# Computed net spin moment per atom and density of states near the Fermi level of films with (110) faces

I ran PBE calculations in FLEUR for 15 films with (110) faces, and the table gives the net spin moment per atom and density of states near the Fermi level that came out of them. For the structures themselves I relied on a prior relaxation with PBEsol.

```
crystal         crystal structure                     film  net moment per atom (μB)  DOS within 0.2 eV of the Fermi level (states/eV per atom)
MnRh2Ge(110)              Heusler                    8.5 Å                       1.1                                                      0.585
MnGa(110)                  P4/mmm                   11.3 Å                       1.3                                                      0.651
FeCo(110)                       –   8 Å, Co at the surface                       2.2                                                      0.668
In2Fe3Rh5(110)                  –  10 Å, In at the surface                       1.3                                                      0.702
FeRh(110)                       –  10 Å, Fe at the surface                       2.1                                                      0.865
AlFeNi2(110)                    –   8 Å, Fe at the surface                       0.9                                                      0.871
Co4AgPd(110)                    –   7 Å, Ag at the surface                       1.2                                                      0.876
AlFe2Co(110)                    –   8 Å, Al at the surface                       1.5                                                      0.934
FeCo2Pt(110)                 Pmmm                    8.4 Å                       1.6                                                      0.945
FeNi(110)                  P4/mmm                    5.2 Å                       1.7                                                      0.966
Zr2Fe3Rh5(110)                  –  10 Å, Zr at the surface                       1.2                                                      1.014
Fe(110)                       bcc                    9.8 Å                       2.2                                                      1.128
V2RhIr(110)                     –   8 Å, Rh at the surface                       0.0                                                      1.240
Co4PdIr(110)                    –   7 Å, Ir at the surface                       1.4                                                      1.241
Ta2Fe(110)                      –  14 Å, Fe at the surface                       0.7                                                      1.242
```

In this table I see no clear relation between the net spin moment per atom and the density of states near the Fermi level. Of the crystals in the table, 10 contain iron. Their mean net spin moment per atom is 1.5 μB, while the others average 1.0 μB.